## Table of mean nearest-neighbour distance and work function for films with (101) faces

The table lists the mean nearest-neighbour distance and work function of 6 films with (101) faces, calculated with AM05 in SIESTA.

```json
[
  {"crystal": "CuO(101)", "crystal structure": "–", "film": "8 Å, O at the surface", "mean nearest-neighbour distance (Å)": 1.8650, "work function (eV)": 5.546},
  {"crystal": "Cu3SO2(101)", "crystal structure": "–", "film": "8 Å, S at the surface", "mean nearest-neighbour distance (Å)": 1.9537, "work function (eV)": 5.448},
  {"crystal": "Cu3SeO2(101)", "crystal structure": "–", "film": "8 Å, Se at the surface", "mean nearest-neighbour distance (Å)": 1.9808, "work function (eV)": 5.085},
  {"crystal": "TaP4(101)", "crystal structure": "P4/mmm", "film": "8.1 Å", "mean nearest-neighbour distance (Å)": 2.2580, "work function (eV)": 4.499},
  {"crystal": "SrCo2As2(101)", "crystal structure": "I4/mmm", "film": "11.3 Å", "mean nearest-neighbour distance (Å)": 2.4293, "work function (eV)": 4.097},
  {"crystal": "NiRu(101)", "crystal structure": "P4/mmm", "film": "10.5 Å", "mean nearest-neighbour distance (Å)": 2.4970, "work function (eV)": 4.988}
]
```

The table shows a broad inverse relation between mean nearest-neighbour distance and work function: a larger mean nearest-neighbour distance usually accompanies a smaller work function. Counter to this, NiRu(101) combines a larger mean nearest-neighbour distance than TaP4(101) (2.4970 Å against 2.2580 Å) with a larger work function (4.988 eV against 4.499 eV). Of the crystals listed, CuO(101) has the largest work function (5.546 eV) and SrCo2As2(101) the smallest (4.097 eV).